**Band gap and mean nearest-neighbour distance of crystals of space group P4mm that contain oxygen, calculated values**

Listed in this table are 9 crystals of space group P4mm that contain oxygen, together with their band gap and mean nearest-neighbour distance. All values were calculated with rVV10 using the unnamed code.

| crystal | band gap (eV) | mean nearest-neighbour distance (Å) |
|---|---|---|
| CdCu2SnO4 | 0.0 | 2.046 |
| Cd3Sn5O8 | 0.0 | 2.236 |
| ZnCd3Sn2O6 | 0.0 | 2.223 |
| CdSn3O4 | 0.6 | 2.250 |
| SrSnO2 | 1.3 | 2.304 |
| MgGe2SnO4 | 1.3 | 2.089 |
| CaSnO2 | 1.4 | 2.238 |
| MgSnO2 | 1.5 | 2.071 |
| PbZrO3 | 2.2 | 2.166 |

Of the crystals in the table, SrSnO2 has the largest mean nearest-neighbour distance, at 2.304 Å, and CdCu2SnO4 the smallest, at 2.046 Å. Within this set of crystals, the band gap shows no evident dependence on the mean nearest-neighbour distance.